This table gives calculated values of the distance to the site's neighbours, maximum gap near the Fermi level and change in volume per atom for 13 point defects in crystals that contain barium. The calculations used r2SCAN as implemented in the unnamed code.

```
crystal    crystal structure                      defect  mean distance to neighbours (Å)  max. gap near the Fermi level (eV)  change in volume (%)
Ba2YInTe5             Cmc2_1  Sb-doped, cell of 36 atoms                           3.0914                                 0.5                  0.08
Ba3ZnN2O              P4/mmm  Se-doped, cell of 28 atoms                           2.2167                                 0.6                  4.66
BaSnO3      cubic perovskite                     8.33% S                           2.3696                                 0.8                  6.52
Ba2LaRuO6                P-1  Se-doped, cell of 40 atoms                           2.3986                                 0.9                  3.65
BaAu2SnS4             C222_1  Bi-doped, cell of 32 atoms                           2.6659                                 1.1                  0.33
BaLa2PdO5             P4/mbm   P-doped, cell of 36 atoms                           2.1707                                 1.3                  3.30
BaTiS4                  C2/c  Zr-doped, cell of 48 atoms                           2.5827                                 1.6                  0.91
BaTe               rock salt   S-doped, cell of 32 atoms                           3.3712                                 2.0                 −1.58
BaZrO3      cubic perovskite                     8.33% P                           2.5223                                 2.3                  8.40
BaTiO3                   R3m  Na-doped, cell of 45 atoms                           2.8387                                 2.7                 −1.22
Ba2LaTaO6                R-3  Se-doped, cell of 30 atoms                           2.6979                                 3.0                  4.56
BaO2                    Pnma   F-doped, cell of 24 atoms                           2.5512                                 3.5                  7.84
BaMoO4                I4_1/a                    12.5% Sr                           2.6702                                 4.4                 −1.60
```

The largest distance to the site's neighbours in the table belongs to S-doped BaTe (3.3712 Å), the smallest to P-doped BaLa2PdO5 (2.1707 Å). As a rule, a larger change in volume per atom goes with a smaller distance to the site's neighbours, though the pattern is not strict. F-doped BaO2 and P-doped BaLa2PdO5 go against this tendency. The change in volume per atom of F-doped BaO2 is larger (7.84 % against 3.30 %), while its distance to the site's neighbours is larger: 2.5512 Å against 2.1707 Å.